## Data set: bulk modulus, volume per atom and longitudinal speed of sound of crystals that contain fluorine

VASP 6.6.1 was used with r2SCAN to calculate the bulk modulus, volume per atom and longitudinal speed of sound of the 12 crystals that contain fluorine tabulated below.

| crystal | bulk modulus (GPa) | volume per atom (Å³) | longitudinal speed of sound (km/s) |
|---|---|---|---|
| K3TeF (Pm-3m) | 23.51 | 29.044 | 3.84 |
| K3SeF (Pm-3m) | 26.31 | 26.463 | 4.22 |
| Cs2MnF6 (Fm-3m) | 20.74 | 19.696 | 2.77 |
| KF (rock salt) | 36.27 | 18.782 | 4.87 |
| CaTlF3 (cubic perovskite) | 58.97 | 17.644 | 4.09 |
| Sr4H7F (P-43m) | 41.17 | 16.660 | 5.01 |
| CaPbF4 (P4/mmm) | 82.95 | 15.352 | 4.66 |
| CaF2 (fluorite) | 90.84 | 13.500 | 6.86 |
| LaCN2F (Cmcm) | 106.03 | 13.235 | 5.72 |
| KMgF3 (cubic perovskite) | 80.79 | 12.523 | 6.88 |
| SnNF (half-Heusler) | 169.10 | 11.720 | 6.34 |
| GaF3 (R-3c) | 49.33 | 11.528 | 5.11 |

Sorting the table by volume per atom shows that the bulk modulus is mostly lower where the volume per atom is larger, though not in every case. CaF2 and GaF3 go against this tendency. The volume per atom of CaF2 is larger (13.500 Å³ compared with 11.528 Å³), but its bulk modulus, at 90.84 GPa, is higher than the 49.33 GPa of GaF3. Although their volume per atom is almost identical, 11.720 Å³ for SnNF and 11.528 Å³ for GaF3, the two differ markedly in bulk modulus: 169.10 GPa against 49.33 GPa.